## Single layers: mean nearest-neighbour distance and in-plane Young's modulus

We calculated the mean nearest-neighbour distance and in-plane Young's modulus for 10 single layers, using PET-OMAD-S+D3(BJ) in UPET 0.3.1, and collected the results in the table that follows.

| crystal | mean nearest-neighbour distance (Å) | in-plane Young's modulus (N/m) |
|---|---|---|
| ZnSiBr6 | 2.424 | 26.6 |
| BN | 1.445 | 261.8 |
| BAs | 1.943 | 112.4 |
| AlBP2 | 1.961 | 79.8 |
| SnO2 | 2.099 | 121.3 |
| ZnGeBr6 | 2.496 | 24.1 |
| AlB3P4 | 1.910 | 98.9 |
| InS | 2.509 | 53.3 |
| PtS2 | 2.367 | 64.0 |
| AlP | 2.261 | 55.9 |

InS comes out with the largest mean nearest-neighbour distance in the table, 2.509 Å, while BN has the smallest, 1.445 Å. On the whole, the larger the mean nearest-neighbour distance, the lower the in-plane Young's modulus, as a rule rather than without fail. Compare SnO2 with AlB3P4. The mean nearest-neighbour distance is larger for SnO2 (2.099 Å against 1.910 Å), but the in-plane Young's modulus of SnO2 is higher (121.3 N/m against 98.9 N/m).